### Point defects in crystals that contain niobium: maximum atomic spin moment and change in volume per atom

Calculations with VASP at the PBEsol level furnish the maximum atomic spin moment and change in volume per atom of the 7 point defects in crystals that contain niobium collected in the following table.

| crystal | crystal structure | defect | max. spin moment of an atom (μB) | change in volume (%) |
|---|---|---|---|---|
| Li2NbCo3O8 | P6_3mc | Sn-doped, cell of 28 atoms | 0.3 | 4.764 |
| LiNbO3 | R3c | 12.5% K | 0.6 | 4.038 |
| Sc2TaNbO8 | Immm | 12.5% N | 0.5 | 1.662 |
| K2TaNbO6 | Amm2 | N-doped, cell of 30 atoms | 0.5 | 0.884 |
| HfTi2NbO8 | Cmm2 | P-doped, cell of 24 atoms | 0.0 | 0.858 |
| Ca2Nb2O7 | Fd-3m | Zr-doped, cell of 44 atoms | 0.2 | 0.605 |
| LaYNb2O8 | C2 | Hf-doped, cell of 24 atoms | 0.2 | 0.446 |

The extremes of change in volume per atom are found in Sn-doped Li2NbCo3O8 (4.764 %) and Hf-doped LaYNb2O8 (0.446 %). The maximum atomic spin moment and the change in volume per atom broadly rise together: where the one is larger, the other is usually larger as well. Compare Sc2TaNbO8 with 12.5% N with Sn-doped Li2NbCo3O8. With 0.5 μB against 0.3 μB, Sc2TaNbO8 with 12.5% N has a larger maximum atomic spin moment, yet its change in volume per atom of 1.662 % is smaller than the 4.764 % of Sn-doped Li2NbCo3O8.